This table collects calculated density of states near the Fermi level and Fermi velocity for 6 crystals that contain germanium, obtained with PBEsol+SOC in VASP. The calculations used crystal structures that had been relaxed beforehand with PBEsol. The mean atomic mass in the table is not a calculated result but follows directly from the formula.

```
crystal  structure  DOS within 0.2 eV of the Fermi level (states/eV per atom)  mean Fermi velocity (×10⁵ m/s)  mean atomic mass (u)
GeSnPbC       P3m1                                                        0.5                             6.6                 102.6
TaGeSnC       P3m1                                                        0.5                             4.4                  96.1
HfGeSnC       P3m1                                                        0.5                             3.7                  95.5
TaSiGe2        R3m                                                        0.7                             2.8                  88.6
TiGeSnC       P3m1                                                        0.7                             2.7                  62.8
SiGe     NiAs type                                                        0.4                            11.2                  50.4
```

As a tendency, the density of states near the Fermi level decreases as the Fermi velocity increases, so crystals with a higher Fermi velocity mostly show a lower density of states near the Fermi level. SiGe has the highest Fermi velocity in the table, 11.2 ×10⁵ m/s, and TiGeSnC has the lowest, 2.7 ×10⁵ m/s.